Comparing Drude plasma energy, Fermi velocity, formation energy and product of resistivity and mean free path across crystals that contain titanium

This table lists the Drude plasma energy, Fermi velocity, formation energy and product of resistivity and mean free path of 9 crystals that contain titanium. The values were calculated with r2SCAN in the unnamed code.

| crystal | Drude plasma energy (eV) | mean Fermi velocity (×10⁵ m/s) | formation energy (eV/atom) | resistivity × mean free path (×10⁻¹⁶ Ω m²) |
|---|---|---|---|---|
| TiW3 (P4/mmm) | 7.0 | 5.916 | −0.025 | 7.167 |
| TiW3 (Cmmm) | 6.3 | 4.911 | −0.025 | 8.249 |
| TiMo (CsCl type) | 8.5 | 4.232 | −0.012 | 3.676 |
| TiNbSi (P3m1) | 4.4 | 4.100 | −0.099 | 11.703 |
| TiVSiGe (Cmm2) | 4.6 | 3.295 | −0.339 | 10.319 |
| TiRuCN (P3m1) | 3.8 | 3.281 | −0.300 | 13.335 |
| TiNbGe (P3m1) | 3.8 | 3.198 | −0.072 | 14.826 |
| TiNbB (P3m1) | 3.4 | 2.826 | −0.291 | 13.896 |
| TiCu3 (Cu3Au type) | 5.2 | 2.742 | 0.116 | 6.959 |

Most crystals with a larger product of resistivity and mean free path show a lower formation energy. This does not have to hold for every pair. The trend does not hold for TiNbGe and TiVSiGe. TiNbGe has a product of resistivity and mean free path of 14.826 ×10⁻¹⁶ Ω m², while TiVSiGe has 10.319 ×10⁻¹⁶ Ω m². However, TiNbGe has a formation energy of −0.072 eV/atom, which is higher than the −0.339 eV/atom of TiVSiGe. TiCu3 has a formation energy of 0.116 eV/atom. This is the highest formation energy in the table. TiVSiGe has the lowest formation energy, at −0.339 eV/atom.